Density of states near the Fermi level, density and mean nearest-neighbour distance across crystals that contain hafnium

We calculated the density of states near the Fermi level, density and mean nearest-neighbour distance of 16 crystals that contain hafnium with r2SCAN, using the unnamed code, and collected the results in the table below.

```
crystal	structure	DOS within 0.2 eV of the Fermi level (states/eV per atom)	density (g/cm³)	mean nearest-neighbour distance (Å)
Zr3HfSi4	Pmmm	0.4	6.474	2.7191
ZrHfTi2N2	Amm2	0.4	7.781	2.1431
HfTi2	C2/m	0.9	7.984	2.9158
HfTiAsC	P4/mmm	0.4	8.466	2.4016
HfTiMo2C4	C2/m	0.3	8.985	2.1532
Hf2Ge2TeO	P4mm	0.1	9.804	2.6106
HfTiN2	P4/mmm	0.4	9.896	2.1974
HfNbN	P3m1	0.2	10.914	2.2193
HfTe	NiAs type	0.3	10.927	2.9028
HfNiGe	P6_3mc	0.2	11.064	2.4883
HfWMoC2	R3m	0.6	12.673	2.1531
HfTa2NbN4	Pmm2	0.4	12.946	2.2223
HfTaC2	P4/mmm	0.3	13.589	2.2677
Hf3Bi	P6_3/mmc	1.2	13.865	3.0861
HfTa2C3	Immm	0.3	13.876	2.2453
HfWC2	R-3m	0.3	14.249	2.2227
```

There is no obvious link between the density of states near the Fermi level and the mean nearest-neighbour distance here. Hf3Bi has the largest mean nearest-neighbour distance in the table, at 3.0861 Å. ZrHfTi2N2 has the smallest mean nearest-neighbour distance, at 2.1431 Å.